r2SCAN calculations in VASP give the formation energy and band gap shown below for 8 crystals that contain phosphorus. Only the mean atomic mass is not a calculated quantity, as it is set by the formula.

| crystal | structure | formation energy (eV/atom) | band gap (eV) | mean atomic mass (u) |
|---|---|---|---|---|
| Al3GaP2N2 | P3m1 | −0.65 | 0.00 | 30.1 |
| ScPS2 | C2/c | −0.98 | 0.00 | 35.0 |
| Sr2CaMgCu4P4 | C2/m | −0.83 | 0.00 | 51.5 |
| KPH2SeO3 | Cm | −1.61 | 4.57 | 24.9 |
| NaMg4As2P | P4/mmm | −0.70 | 1.18 | 37.6 |
| AlGa3PN3 | Cm | −0.62 | 0.42 | 38.6 |
| CsCd4P3 | R-3m | −0.28 | 0.31 | 84.4 |
| Cd2Sn2AsP3 | Cm | −0.14 | 0.00 | 78.8 |

Where the formation energy is higher, the mean atomic mass is usually higher too. This does not hold for Al3GaP2N2 and Sr2CaMgCu4P4. Although Al3GaP2N2 has the higher formation energy (−0.65 eV/atom against −0.83 eV/atom), its mean atomic mass of 30.1 u is lower than the 51.5 u of Sr2CaMgCu4P4. Of all entries, Cd2Sn2AsP3 has the highest formation energy, at −0.14 eV/atom, and KPH2SeO3 the lowest, at −1.61 eV/atom.